**Table of volume per atom and minimum optical phonon frequency for crystals of space group I-4m2**

The following table contains calculated values: the volume per atom and minimum optical phonon frequency of 9 crystals of space group I-4m2, obtained with r2SCAN in VASP 6.6.1.

```
crystal    volume per atom (Å³)  min. optical phonon at Γ (cm⁻¹)
Al2InAs3                  24.59                            68.54
Si2Sn                     24.61                            70.39
Ga3Sb2P                   25.77                            54.54
Al3Sb2P                   26.23                            66.54
Cd3TeS2                   28.45                            38.30
MgScSe2I                  29.66                            34.32
In3Sb2P                   31.84                            39.88
In3Sb2As                  32.93                            40.23
Hg5Te3Se2                 33.18                            12.88
```

A tendency can be seen in the table: a larger volume per atom mostly comes with a lower minimum optical phonon frequency. An exception is In3Sb2As. Its volume per atom of 32.93 Å³ exceeds the 28.45 Å³ of Cd3TeS2, but its minimum optical phonon frequency, 40.23 cm⁻¹, is higher than that of Cd3TeS2, 38.30 cm⁻¹. With volume per atom values of 32.93 Å³ and 33.18 Å³, In3Sb2As and Hg5Te3Se2 are close in this respect. Their minimum optical phonon frequencies, 40.23 cm⁻¹ and 12.88 cm⁻¹, are not.